Calculated maximum atomic spin moment and density of states near the Fermi level for crystals that contain potassium

We calculated the maximum atomic spin moment and density of states near the Fermi level of 11 crystals that contain potassium with PBE, using SIESTA 5.4.2, and collect the values below.

| crystal | structure | max. spin moment of an atom (μB) | DOS within 0.2 eV of the Fermi level (states/eV per atom) |
|---|---|---|---|
| KFeSe2 | C2/c | 2.6 | 0.35 |
| K2OsBrCl5 | I4mm | 1.4 | 0.62 |
| K2MoBr3Cl3 | R3m | 1.7 | 0.62 |
| KVO2 | P4/mmm | 2.3 | 0.62 |
| KHf2TiO6 | Fm-3m | 1.4 | 0.38 |
| KNi2S2 | I4/mmm | 0.4 | 1.15 |
| KScFe2O4 | P4/mmm | 2.9 | 0.34 |
| KLaRu2O6 | P4/mmm | 0.3 | 0.72 |
| KScRu2O6 | Amm2 | 0.6 | 0.64 |
| KNaCo4Se4 | C2/m | 1.0 | 0.77 |
| KMnP | P4/nmm | 1.9 | 0.73 |

As the maximum atomic spin moment grows, the density of states near the Fermi level tends to fall, though not in every case. KMnP and K2OsBrCl5 go against this tendency. KMnP has the larger maximum atomic spin moment (1.9 μB against 1.4 μB), yet its density of states near the Fermi level, 0.73 states/eV per atom, is higher than that of K2OsBrCl5, 0.62 states/eV per atom. The maximum atomic spin moment spans from 0.3 μB for KLaRu2O6 to 2.9 μB for KScFe2O4.